# Band gaps in a set of crystals that contain cadmium

For 10 crystals that contain cadmium, the band gaps were calculated with LAK using VASP. The results are collected in the following table. The geometries were not optimized with the present method. They had been relaxed with r2SCAN in advance. The column for mean atomic mass requires no calculation, since it is determined by the chemical formula.

```
crystal,structure,band gap (eV),mean atomic mass (u)
ZnCdO2,P3m1,0.39,52.4
Cd3Se2S,R3,1.52,87.9
Mg2Cd2Te3Se,Cm,1.95,91.9
MgCd2S3,P6_3mc,2.48,57.6
Cd4Te3Se,P-4m2,1.23,113.9
CdAg2SnSe2S2,Aem2,0.00,83.6
Hf4ZnCdO10,Amm2,4.17,65.7
Cd3SeS2,P-3m1,0.65,80.1
MgZnCd2O4,R3m,0.89,47.3
CdSiAsP,I2_12_12_1,1.79,61.6
```

The band gap ranges from 0.00 eV for CdAg2SnSe2S2 to 4.17 eV for Hf4ZnCdO10. Within this set, the band gap shows no evident dependence on the mean atomic mass.